**Crystals that contain germanium: calculated formation energy and density**

For 9 crystals that contain germanium, the formation energy and density were determined by calculation. The method was PBE and the code was SIESTA. The column for mean atomic mass is taken from the formula and is not a result of the calculations.

| crystal | formation energy (eV/atom) | density (g/cm³) | mean atomic mass (u) |
|---|---|---|---|
| GeSn3O8 (I-42m) | −1.49 | 6.689 | 46.40 |
| Mg2TiGeS6 (R3) | −1.01 | 3.008 | 36.15 |
| Si2GeN4 (Pm) | −0.77 | 3.834 | 26.40 |
| HfTiGe2 (P-6m2) | −0.38 | 8.559 | 92.90 |
| Li2ZnGe (Cmcm) | −0.27 | 3.794 | 37.97 |
| NaGeN (P6_3mc) | −0.25 | 4.074 | 36.54 |
| Nb6GaGe (Pm-3) | −0.22 | 8.327 | 87.47 |
| GeSb2Te4 (I-4m2) | 0.00 | 5.917 | 118.08 |
| Ge3Sn (P3m1) | 0.08 | 5.060 | 84.15 |

Values of the density range from 3.008 g/cm³ for Mg2TiGeS6 to 8.559 g/cm³ for HfTiGe2. A higher density is, for the most part, accompanied by a higher mean atomic mass. Comparing Nb6GaGe with GeSb2Te4 illustrates a departure from the trend. With a density of 8.327 g/cm³ against 5.917 g/cm³, Nb6GaGe might be expected to follow the pattern, yet its mean atomic mass of 87.47 u is lower than the 118.08 u found for GeSb2Te4. The atoms of GeSb2Te4 take up more room than those of Nb6GaGe (33.135 Å³ against 17.443 Å³ per atom), and this accounts for its lower density in spite of their greater mass.